For 14 crystals of three elements the table gives formation energy and minimum direct gap, each value calculated at the MS-PBEl level with VASP.

| crystal | formation energy (eV/atom) | minimum direct gap (eV) |
|---|---|---|
| YAgO2 (P6_3/mmc) | −2.2773 | 3.1 |
| TiSnO4 (I-4m2) | −2.2725 | 3.1 |
| NaScS2 (R-3m) | −1.8242 | 3.0 |
| YCuO2 (P6_3/mmc) | −2.3647 | 2.9 |
| ZrTiO4 (I-4m2) | −3.2231 | 2.9 |
| HfTiO4 (I-4m2) | −3.2698 | 2.9 |
| CsYO2 (P6_3/mmc) | −2.4039 | 1.8 |
| ScInS2 (R-3m) | −1.2985 | 1.7 |
| MgZn4O5 (I-4m2) | −1.5775 | 1.2 |
| GaB2As3 (Imm2) | −0.0585 | 1.1 |
| MgTiSe3 (R-3) | −1.1102 | 1.0 |
| Al4Sb3As (Amm2) | −0.2564 | 0.9 |
| MgSnSe3 (R-3) | −0.6437 | 0.6 |
| GaB2Sb3 (Imm2) | 0.2820 | 0.5 |

Averaged over the 7 crystals that contain oxygen, the minimum direct gap is 2.6 eV. For the remaining ones it is 1.3 eV. On the whole, the larger the minimum direct gap, the lower the formation energy, as a rule rather than without fail. Compare NaScS2 with CsYO2. The minimum direct gap is larger for NaScS2 (3.0 eV against 1.8 eV), but the formation energy of NaScS2 is higher (−1.8242 eV/atom against −2.4039 eV/atom).